We calculated the Debye temperature and basal-plane Drude plasma energy of 15 crystals of space group P4/mmm. The method was PBE. The calculations ran in GPAW.

```
crystal	elastic Debye temperature (K)	basal-plane Drude plasma energy (eV)
TiAl	555	4.95
HfTiC2	645	3.44
AgPt	218	7.39
CoCu	368	6.27
ZrHfC2	599	3.16
CuIr	300	7.88
ZrTiC2	778	3.24
CuAu	213	8.04
ZnPt	283	6.53
ZrVC2	777	4.03
ZnNi	394	5.34
HfNbC2	638	5.81
TiNbC2	855	5.80
ZnPd	306	6.04
NiCu	393	5.91
```

The Debye temperature ranges from 213 K for CuAu to 855 K for TiNbC2. As a rule, a higher Debye temperature goes with a lower basal-plane Drude plasma energy in this table. The tendency does not hold for TiNbC2 and ZrHfC2. The Debye temperature of TiNbC2 is 855 K, that of ZrHfC2 is 599 K. The basal-plane Drude plasma energy of TiNbC2 is 5.80 eV, that of ZrHfC2 is 3.16 eV, so it is higher for TiNbC2.